### Calculated band gaps for crystals of four elements

For 7 crystals of four elements, we calculated the band gaps with HSE06@PBE in GPAW 26.7.0, and the results are collected below. Before these calculations, all structures had been relaxed using PBEsol. The mean atomic mass is not a calculated result. It follows directly from the chemical formula.

\begin{tabular}{lrrr}
\hline
crystal & structure & mean atomic mass (u) & band gap (eV) \\
\hline
LiAgCO3 & P2\_1/c & 29.14 & 3.5 \\
Si2GeSnO8 & P2/m & 31.29 & 4.4 \\
Ba2CaTeO6 & I4/m & 53.83 & 5.2 \\
RbNaTa2O6 & Amm2 & 56.64 & 3.9 \\
Li2Ta2PbO7 & I4/mmm & 57.91 & 3.9 \\
BaCaHf2O6 & P4/mmm & 63.04 & 5.5 \\
K4SrSe2I2 & P4/mmm & 72.86 & 2.7 \\
\hline
\end{tabular}

The band gap is largest for BaCaHf2O6 and smallest for K4SrSe2I2, at 5.5 eV and 2.7 eV respectively. Across these crystals, the mean atomic mass and the band gap do not appear to be related in any obvious way.